## Calculated change in volume per atom and distance to the site's neighbours of selenium-doped crystals

The table lists the change in volume per atom and distance to the site's neighbours of 13 selenium-doped crystals. All values were calculated with PET-OMat-S in UPET.

```
crystal   crystal structure                                                                defect  change in volume (%)  mean distance to neighbours (Å)
B3As2P                 Imm2                                            Se-doped, cell of 30 atoms                   0.1                            2.122
InGaZnO4                R3m                                            Se-doped, cell of 28 atoms                   0.2                            2.168
Na3ICl2               P-3m1  Se-doped, +2.4% biaxial strain in the (0001) plane, cell of 24 atoms                   0.2                            3.062
In2O3                  R-3c                                            Se-doped, cell of 40 atoms                   0.4                            2.164
GaAlAs2               I-4m2                                            Se-doped, cell of 32 atoms                   0.6                            2.592
TaNbP2                   Pc                                            Se-doped, cell of 32 atoms                   0.6                            2.608
ZnS             zinc blende                                            Se-doped, cell of 54 atoms                   1.4                            2.655
Nb3S4                P6_3/m                                            Se-doped, cell of 28 atoms                   1.4                            2.682
K4ZnP2                 R-3m                                            Se-doped, cell of 28 atoms                   1.6                            2.343
B2PN                    R3m                                            Se-doped, cell of 28 atoms                   1.8                            1.988
KCl               rock salt                                            Se-doped, cell of 32 atoms                   1.9                            3.225
AlN             zinc blende                                            Se-doped, cell of 54 atoms                   2.8                            2.273
Si3N4                 I-43d                                            Se-doped, cell of 28 atoms                   5.7                            2.194
```

There is no clear trend between the change in volume per atom and the distance to the site's neighbours among these crystals. A mean change in volume per atom of 3.4 % holds for the 3 crystals that contain nitrogen. The other crystals have a mean change in volume per atom of 0.8 %. The smallest change in volume per atom belongs to Se-doped B3As2P (0.1 %). The largest belongs to Se-doped Si3N4 (5.7 %).